Density and mean nearest-neighbour distance of crystals that contain chlorine

The density and mean nearest-neighbour distance shown here were calculated for 10 crystals that contain chlorine with UPET at the PET-OMAD-S level.

```
crystal	density (g/cm³)	mean nearest-neighbour distance (Å)
CsSrCl3 (cubic perovskite)	3.1	3.0363
NaAgCl2 (P3m1)	4.0	2.7507
K2LaCuCl6 (Fm-3m)	3.0	2.7117
Cs2TiBr3Cl3 (R3m)	3.9	2.6915
Cs2GeCl6 (Fm-3m)	3.4	2.6012
Cu2ICl (P-4m2)	5.4	2.3856
AuCl (I4_1/amd)	7.8	2.2865
Mg3Cu2Cl2O4 (I4/mmm)	3.8	2.1345
Os2P2NCl (Pc)	9.9	2.0949
Li2HClO (Pnma)	1.5	1.6193
```

Across these crystals, the mean nearest-neighbour distance varies without a clear dependence on the density.

Not every crystal here is known to exist outside calculations, and this kind of calculation does not show which ones can be made.